## Computed density of states near the Fermi level and Fermi velocity of selected crystals of three elements

For 6 crystals of three elements, the density of states near the Fermi level and Fermi velocity were calculated in the unnamed plane-wave code with PBEsol+SOC. The results are tabulated here. The crystal structures were relaxed beforehand with r2SCAN.

\begin{tabular}{lrr}
\hline
crystal & DOS within 0.2 eV of the Fermi level (states/eV per atom) & mean Fermi velocity (×10⁵ m/s) \\
\hline
Pt2WMo (Pmm2) & 0.709 & 3.5 \\
TaW2C (R-3m) & 0.610 & 3.6 \\
AlPt2Mo (Pmm2) & 0.570 & 3.4 \\
NbPt2Mo (Pmm2) & 0.542 & 4.7 \\
TaPt2Mo (Pmm2) & 0.500 & 4.7 \\
W2SiC (R-3m) & 0.499 & 4.9 \\
\hline
\end{tabular}

- Range of the density of states near the Fermi level: from 0.499 states/eV per atom for W2SiC to 0.709 states/eV per atom for Pt2WMo.
- Where the density of states near the Fermi level is higher, the Fermi velocity is usually lower.
- Pt2WMo has a higher density of states near the Fermi level than AlPt2Mo (0.709 states/eV per atom against 0.570 states/eV per atom). Its Fermi velocity is nevertheless higher: 3.5 ×10⁵ m/s against 3.4 ×10⁵ m/s.
- The mean density of states near the Fermi level is 0.606 states/eV per atom among the 3 crystals that contain tungsten and 0.537 states/eV per atom among the others.